**Crystals that contain tantalum compared by minimum direct gaps**

Below are 11 crystals that contain tantalum with their minimum direct gaps. The values come from HSE06@PBE calculations in GPAW. All structures were first relaxed using PBEsol. The mean atomic mass is fixed by the formula and is not an output of the calculations.

| crystal | mean atomic mass (u) | minimum direct gap (eV) |
|---|---|---|
| Ba2YTaF12 (C222) | 48.3 | 7.4 |
| TaAlO4 (C2/m) | 45.3 | 6.3 |
| NaLa2TaO6 (P2_1/c) | 57.8 | 6.3 |
| TaAlO4 (Pnc2) | 45.3 | 5.9 |
| Rb3TaO8 (I-42m) | 47.1 | 5.8 |
| Sr2TaAlO6 (I4/m) | 47.9 | 5.5 |
| Ta2ZnO6 (P4_2/mnm) | 58.1 | 4.8 |
| NaLiTa2O6 (Cmmm) | 48.8 | 4.6 |
| CaTa2O6 (P4_2/mnm) | 55.3 | 4.5 |
| Ba3Ta2PbO9 (P-3m1) | 75.0 | 3.9 |
| Cs3TaNb2O9 (Cmmm) | 60.6 | 3.2 |

Ba2YTaF12 has the largest minimum direct gap in the table (7.4 eV) and Cs3TaNb2O9 the smallest (3.2 eV). There is a general tendency for the mean atomic mass to decrease as the minimum direct gap increases. Compare NaLa2TaO6 with Sr2TaAlO6: the minimum direct gap is 6.3 eV and 5.5 eV respectively, so NaLa2TaO6 has the larger minimum direct gap, yet its mean atomic mass is higher (57.8 u against 47.9 u). Ba2YTaF12 and TaAlO4 (Pnc2) are a further exception. Ba2YTaF12 has the larger minimum direct gap (7.4 eV against 5.9 eV), yet its mean atomic mass of 48.3 u is higher than that of TaAlO4 (Pnc2), which is 45.3 u.